Distance to the site's neighbours, substitution energy, change in volume per atom and density of states near the Fermi level for a set of point defects in crystals that contain zirconium

We report here the distance to the site's neighbours, substitution energy, change in volume per atom and density of states near the Fermi level of 8 point defects in crystals that contain zirconium. Each value comes from an r2SCAN calculation run in VASP 6.6.1.

| crystal | crystal structure | defect | mean distance to neighbours (Å) | substitution energy (eV) | change in volume (%) | DOS within 0.4 eV of the Fermi level (states/eV per atom) |
|---|---|---|---|---|---|---|
| ZrHfV4 | F-43m | Ti-doped, cell of 24 atoms | 3.013 | 0.17 | -0.89 | 1.937 |
| ZrNi4Sn | F-43m | Ga-doped, cell of 24 atoms | 2.833 | -0.32 | -1.41 | 0.826 |
| ZrMo2 | cubic Laves | Ti-doped, cell of 24 atoms | 3.159 | 0.48 | -0.97 | 0.585 |
| ZrAu2 | I4/mmm | Pd-doped, cell of 27 atoms | 2.896 | -0.66 | -0.47 | 0.472 |
| ZrHf2C2 | R-3m | Nb-doped, cell of 35 atoms | 2.331 | 0.44 | -1.02 | 0.457 |
| ZrTi3N4 | Pm-3m | Pb-doped, cell of 32 atoms | 2.237 | 9.00 | 2.09 | 0.405 |
| Zr3TiN4 | P4/mmm | P-doped, cell of 32 atoms | 2.409 | 3.73 | 3.53 | 0.387 |
| ZrC | rock salt | W-doped, cell of 32 atoms | 2.254 | 1.94 | -1.75 | 0.178 |

The distance to the site's neighbours ranges from 2.237 Å for Pb-doped ZrTi3N4 to 3.159 Å for Ti-doped ZrMo2. When the crystals are compared pairwise, the one with the larger distance to the site's neighbours mostly has the higher density of states near the Fermi level too. Against this trend, Ti-doped ZrMo2 has a larger distance to the site's neighbours than Ti-doped ZrHfV4 (3.159 Å versus 3.013 Å), and still the density of states near the Fermi level of Ti-doped ZrMo2 is lower: 0.585 states/eV per atom against 1.937 states/eV per atom. The defects are treated as neutral. Atoms added or removed are exchanged with the pure elements, and the energies are given on that basis.